## Computed net spin moments per atom for a set of crystals that contain bromine

The following table contains calculated values of net spin moments per atom for 9 crystals that contain bromine. The calculations were carried out in VASP with HSE06. The crystal structures used here had been relaxed beforehand with a different method, rev-vdW-DF2. The mean atomic mass in the table is not a result of the calculations. It follows directly from the formula.

```
crystal	net moment per atom (μB)	mean atomic mass (u)
MnIrBr6 (C2/c)	0.500	91
TiIrBr6 (C2/c)	0.125	90
VFeBr6 (R3)	0.875	73
CrBr3 (R-3)	0.750	73
NiBr2 (R-3m)	0.667	73
VBr3 (R-3)	0.500	73
FeBr2 (CdI2 type)	1.333	72
CrBr2 (rutile)	1.333	71
Mn2As3P2BrCl2 (Cm)	0.867	55
```

Clearly different values of net spin moment per atom are obtained for VBr3 (0.500 μB) and FeBr2 (1.333 μB), even though their mean atomic mass is nearly the same (73 u and 72 u). In general, the net spin moment per atom tends to be smaller where the mean atomic mass is higher. This is a tendency, not a strict rule. The trend does not hold everywhere. Compared with Mn2As3P2BrCl2, FeBr2 has a higher mean atomic mass (72 u against 55 u), but its net spin moment per atom is larger (1.333 μB against 0.867 μB).